# Calculated substitution energy, change in volume per atom and distance to the site's neighbours of magnesium-doped crystals that contain arsenic

The table below covers 11 magnesium-doped crystals that contain arsenic. For each one it gives the substitution energy, change in volume per atom and distance to the site's neighbours as I computed them with PBEsol in VASP.

```
crystal      crystal structure                                                              defect  substitution energy (eV)  change in volume (%)  mean distance to neighbours (Å)
AlIn4Sb4As                 R3m                                          Mg-doped, cell of 30 atoms                     0.101                -0.507                           2.7656
Al2In2Sb3As               Pmm2                                          Mg-doped, cell of 32 atoms                    -0.016                -0.467                           2.6984
In3SbAs2                    Cm                                          Mg-doped, cell of 24 atoms                    -0.054                -0.727                           2.6844
Ni4As3Se5                   R3                                          Mg-doped, cell of 24 atoms                     0.182                 3.960                           2.6048
SrAgAs                P6_3/mmc                                          Mg-doped, cell of 24 atoms                     0.413                 0.677                           2.5832
Al5Ga2As7                   C2                                          Mg-doped, cell of 28 atoms                     0.524                 1.105                           2.5661
Al3InAs3P                   Cm                                          Mg-doped, cell of 32 atoms                     0.291                -0.299                           2.5647
Al2InAs3                  P3m1  Mg-doped, −1% biaxial strain in the (0001) plane, cell of 24 atoms                     0.536                 1.137                           2.5494
Al2AsP                     R3m                                          Mg-doped, cell of 28 atoms                     0.943                 1.131                           2.5269
AlGa2AsP2                 P3m1                                          Mg-doped, cell of 24 atoms                     0.966                 0.990                           2.5221
Al3In2AsP4                 R3m                                          Mg-doped, cell of 40 atoms                     0.217                -0.405                           2.4868
```

In general, the distance to the site's neighbours goes down as the substitution energy goes up. Where the substitution energy is higher, the distance to the site's neighbours tends to be smaller. I'd point to Mg-doped Al5Ga2As7 and Mg-doped Al3In2AsP4 as one exception. The substitution energy is 0.524 eV for Mg-doped Al5Ga2As7 and 0.217 eV for Mg-doped Al3In2AsP4, while the distance to the site's neighbours is 2.5661 Å for Mg-doped Al5Ga2As7 and 2.4868 Å for Mg-doped Al3In2AsP4, so the distance to the site's neighbours of Mg-doped Al5Ga2As7 is larger despite its higher substitution energy. I get a mean distance to the site's neighbours of 2.7161 Å for the 3 crystals that contain antimony and 2.5505 Å for all others.

The defects are neutral, and their energies refer to atoms exchanged with the pure elements.